Crystals that contain titanium: density, formation energy and volume per atom

The table lists 9 crystals that contain titanium with their density, formation energy and volume per atom. I calculated all values with MACE-MPA-0 in MACE.

| crystal | structure | density (g/cm³) | formation energy (eV/atom) | volume per atom (Å³) |
|---|---|---|---|---|
| Ba2Ti3PbO9 | P4/mmm | 6.586 | -2.96 | 12.933 |
| Ti2AlRu | P4/mmm | 6.156 | -0.51 | 15.092 |
| HfTi2O6 | I4/mmm | 6.895 | -3.16 | 9.907 |
| ZrHfTiGeO8 | P2 | 5.556 | -3.01 | 12.906 |
| KTiCuN2 | P-4m2 | 3.660 | -0.59 | 16.201 |
| TiSi | Pnma | 4.284 | -0.77 | 14.720 |
| ZrHfTi2Cr2N6 | C2 | 7.579 | -1.29 | 10.105 |
| TiNbCN | Pmm2 | 6.372 | -0.69 | 10.867 |
| Ti2NbN3 | C2/m | 6.399 | -1.52 | 9.976 |

Of all entries, Ti2AlRu shows the highest formation energy, -0.51 eV/atom. At the other end is HfTi2O6, with -3.16 eV/atom. The volume per atom and the formation energy tend to rise together in this table.

I note an exception in Ba2Ti3PbO9 and ZrHfTi2Cr2N6. The volume per atom is 12.933 Å³ for Ba2Ti3PbO9 and 10.105 Å³ for ZrHfTi2Cr2N6, and the formation energy is -2.96 eV/atom and -1.29 eV/atom, so the formation energy of Ba2Ti3PbO9 is lower. With volumes per atom of 9.907 Å³ and 9.976 Å³, HfTi2O6 and Ti2NbN3 are almost alike. Their formation energies, -3.16 eV/atom and -1.52 eV/atom, are not. The crystals that contain oxygen, 3 in number, average -3.04 eV/atom in formation energy, while the rest average -0.90 eV/atom.